The table lists the Young's modulus, mean nearest-neighbour distance and bulk modulus of 10 crystals of space group Immm, as calculated with SevenNet-l3i5 in SevenNet.

| crystal | Young's modulus (GPa) | mean nearest-neighbour distance (Å) | bulk modulus (GPa) |
|---|---|---|---|
| ZrSi2SnO8 | 299.75 | 1.86 | 228 |
| Ti3NbO8 | 235.40 | 1.99 | 207 |
| MgZn3F8 | 97.22 | 2.04 | 96 |
| Sr2CaF6 | 83.81 | 2.44 | 74 |
| Fe4Ni3 | 130.22 | 2.50 | 153 |
| WMo3Si8 | 247.95 | 2.61 | 206 |
| CoMo3 | 121.13 | 2.65 | 241 |
| Sr2PdSe3 | 52.05 | 2.70 | 45 |
| Y3Sb2As | 79.92 | 3.00 | 65 |
| Pb5Se4S | 56.70 | 3.07 | 47 |

Among the crystals listed, the mean nearest-neighbour distance is largest for Pb5Se4S at 3.07 Å and smallest for ZrSi2SnO8 at 1.86 Å. Where the mean nearest-neighbour distance is larger, the Young's modulus is usually lower. WMo3Si8 does not follow this tendency. Compared with MgZn3F8, it has the larger mean nearest-neighbour distance (2.61 Å against 2.04 Å), but the higher Young's modulus (247.95 GPa against 97.22 GPa). CoMo3 and Sr2CaF6 also run counter to the tendency, since for CoMo3 a larger mean nearest-neighbour distance (2.65 Å vs. 2.44 Å for Sr2CaF6) is accompanied by a higher Young's modulus (121.13 GPa vs. 83.81 GPa for Sr2CaF6). WMo3Si8 and CoMo3 have nearly the same mean nearest-neighbour distance (2.61 Å and 2.65 Å), but their Young's modulus differs clearly (247.95 GPa and 121.13 GPa).